The table lists the net spin moment per atom and Fermi velocity of 15 crystals of space group P3m1, calculated with PBEsol in FLEUR. Unlike the other columns, the mean atomic mass follows directly from the formula.

| crystal | net moment per atom (μB) | mean Fermi velocity (×10⁵ m/s) | mean atomic mass (u) |
|---|---|---|---|
| FeCoNi | 1.5 | 2.435 | 57.8 |
| FeCo2Ni | 1.5 | 3.065 | 58.1 |
| FeCoCu | 1.2 | 2.683 | 59.4 |
| Co2NiCu | 0.9 | 3.558 | 60.0 |
| TiWCN | 0.1 | 2.345 | 64.4 |
| Fe2NiPd | 1.6 | 2.963 | 69.2 |
| NiCuRh | 0.4 | 3.013 | 75.0 |
| MnCoTeSe | 0.8 | 3.050 | 80.1 |
| CrCuTeSe | 0.8 | 3.309 | 80.5 |
| Ni2AgRh | 0.5 | 2.126 | 82.0 |
| CoRhRu | 0.5 | 3.894 | 87.6 |
| Co2NiIr | 1.0 | 2.496 | 92.2 |
| FeNiPt | 1.2 | 4.072 | 103.2 |
| Fe2PdPt | 1.6 | 3.035 | 103.3 |
| NiPtRh2 | 0.3 | 2.632 | 114.9 |

The mean net spin moment per atom is 1.4 μB for the 6 crystals that contain iron and 0.6 μB for all others. The mean atomic mass and the net spin moment per atom show no clear relation in this table.